The following table holds calculated values. It gives the formation energy, volume per atom and density for 19 crystals of four elements. The calculations used r2SCAN+D3(BJ) in VASP.

\begin{tabular}{lrrr}
\hline
crystal & formation energy (eV/atom) & volume per atom (Å³) & density (g/cm³) \\
\hline
AlGa2InO6 (Cm) & -2.2623 & 10.9 & 5.74 \\
Zr2TeSeS2 (Cm) & -1.5730 & 25.7 & 4.88 \\
Mg2In2Te2O3 (P-3m1) & -1.4544 & 18.2 & 5.91 \\
Ti2WMoS8 (Pm) & -1.1998 & 18.3 & 4.77 \\
Mg2Al2Te2S3 (P-3m1) & -1.1948 & 23.8 & 3.52 \\
TaMoSeS3 (P3m1) & -1.0743 & 19.3 & 6.49 \\
ZrSnSe2S2 (Cm) & -1.0521 & 24.7 & 4.84 \\
TiPtSe3S (P3m1) & -0.9220 & 21.3 & 6.66 \\
ZrSn3Se4S4 (P-3m1) & -0.8203 & 24.5 & 5.03 \\
Nb2W2TeSe7 (Pm) & -0.7266 & 21.9 & 7.81 \\
La2Cu2SnPb (P-6m2) & -0.5840 & 25.0 & 8.09 \\
Ga4Te2SeS (P3m1) & -0.5271 & 26.5 & 5.05 \\
Al4In3As3P4 (R3m) & -0.4975 & 23.3 & 4.07 \\
TiSiP2I2 (Pm) & -0.4398 & 26.4 & 4.11 \\
YTaP2Cl2 (P-6m2) & -0.4060 & 20.6 & 5.40 \\
AlB4As2N3 (Cm) & -0.3941 & 13.3 & 3.27 \\
WMo3Te5Se3 (Pm) & -0.3505 & 23.8 & 7.81 \\
GaHgSeS (P-6m2) & -0.2931 & 26.6 & 5.94 \\
Bi2Sb2Te3Se3 (C2/m) & -0.2722 & 30.9 & 6.89 \\
\hline
\end{tabular}

In this table, the formation energy and the density show no clear relation. Among these crystals, the density is highest for La2Cu2SnPb (8.09 g/cm³). It is lowest for AlB4As2N3 (3.27 g/cm³).